PBEsol calculations in GPAW give the formation energy and net spin moment per atom shown below for 9 crystals of space group I-4. The mean atomic mass is taken from the formula rather than computed.

\begin{tabular}{lrrr}
\hline
crystal & formation energy (eV/atom) & net moment per atom (μB) & mean atomic mass (u) \\
\hline
SrCaHfRuO6 & -2.61 & 0.20 & 50.33 \\
SrCaHfIrO6 & -2.53 & 0.09 & 59.44 \\
SrZrRuPbO6 & -2.21 & 0.20 & 58.31 \\
V2AsPO8 & -1.80 & 0.33 & 27.98 \\
MgZnNi4O8 & -1.18 & 0.28 & 32.32 \\
MgCo4O5 & -1.03 & 1.20 & 34.00 \\
CdCuCl4 & -0.77 & 0.17 & 52.96 \\
CdNiCl4 & -0.74 & 0.33 & 52.15 \\
MnGa2S4 & -0.64 & 0.71 & 46.09 \\
\hline
\end{tabular}

Where the net spin moment per atom is larger, the mean atomic mass is usually lower. Compared with V2AsPO8, MgCo4O5 has a larger net spin moment per atom (1.20 μB, 0.33 μB) and still a higher mean atomic mass (34.00 u, 27.98 u). Averaged over the 3 crystals that contain strontium, the net spin moment per atom is 0.16 μB. For the rest it is 0.50 μB. MgCo4O5 shows the largest net spin moment per atom here (1.20 μB), while SrCaHfIrO6 shows the smallest (0.09 μB).